# Comparing Poisson's ratio, longitudinal speed of sound and minimum optical phonon frequency across crystals of three elements

This table covers 11 crystals of three elements. For each one it gives the Poisson's ratio, longitudinal speed of sound and minimum optical phonon frequency. We calculated these with PET-OMat-S, using UPET.

```
crystal    structure  Poisson's ratio  longitudinal speed of sound (km/s)  min. optical phonon at Γ (cm⁻¹)
Ni2PBr         P-4m2             0.41                                 4.0                              106
ZnSnS2          R-3m             0.39                                 4.2                              −83
Cu2AgSn         Amm2             0.39                                 3.7                               48
Ni3Ag3Mo2         Pm             0.39                                 4.3                               65
Al4CoRh         R-3m             0.37                                 5.9                               87
Al2RhIr         P3m1             0.35                                 4.8                               68
AlCu3Pt          R3m             0.33                                 4.7                               60
Al2CoRh         C2/m             0.32                                 5.9                              139
Ti2SiC        Pmn2_1             0.26                                 7.8                              170
Al3SbAs2        Imm2             0.25                                 5.3                               75
TaVC2         P4/mmm             0.24                                 7.3                              200
```

In most cases, a higher Poisson's ratio goes with a lower longitudinal speed of sound. There may be exceptions. An exception is Al4CoRh. Its Poisson's ratio is higher than that of AlCu3Pt, at 0.37 against 0.33. Its longitudinal speed of sound is higher, though, at 5.9 km/s against 4.7 km/s. In the table, the longitudinal speed of sound ranges from 3.7 km/s for Cu2AgSn to 7.8 km/s for Ti2SiC. So Ti2SiC has the highest longitudinal speed of sound and Cu2AgSn the lowest longitudinal speed of sound. Any negative frequency in the table is really an imaginary one. It means that this form of the structure is not stable.